Minimum optical phonon frequency, maximum zone-centre phonon frequency without LO shift and shear modulus across crystals of three elements

Each of the 11 crystals of three elements below appears with its minimum optical phonon frequency, maximum zone-centre phonon frequency without LO shift and shear modulus. The values come from calculations with SevenNet-l3i5 in SevenNet.

| crystal | structure | min. optical phonon at Γ (cm⁻¹) | max. phonon at Γ, no LO shift (cm⁻¹) | shear modulus (GPa) |
|---|---|---|---|---|
| V4AlTe8 | F-43m | 47.2 | 279 | 19.22 |
| ThPtSn | half-Heusler | 96.1 | 138 | 24.72 |
| WSiC2 | Pm | 44.1 | 903 | 54.16 |
| Zr3GeO8 | Immm | 83.6 | 761 | 84.72 |
| Al7Co4Ag3 | P3m1 | 24.8 | 397 | 33.60 |
| La2ScIn9 | P-3m1 | 33.7 | 124 | 13.24 |
| ZnCdO2 | P-4m2 | 95.9 | 480 | 26.00 |
| Fe2RuSn | F-43m | 103.0 | 208 | 13.74 |
| Nb4AsP3 | Pmm2 | 79.3 | 332 | 93.08 |
| Ag2PdSn | Pm | 44.6 | 153 | 18.63 |
| Pd4Si3Ge | R3 | 68.1 | 270 | 13.40 |

At the top of the range in shear modulus stands Nb4AsP3 with 93.08 GPa. At the bottom stands La2ScIn9 with 13.24 GPa. A higher maximum zone-centre phonon frequency without LO shift usually goes with a higher shear modulus, although the trend is not strict. One exception involves Pd4Si3Ge and ThPtSn. Although Pd4Si3Ge has the higher maximum zone-centre phonon frequency without LO shift, with 270 cm⁻¹ against 138 cm⁻¹, its shear modulus of 13.40 GPa is lower than that of ThPtSn, 24.72 GPa.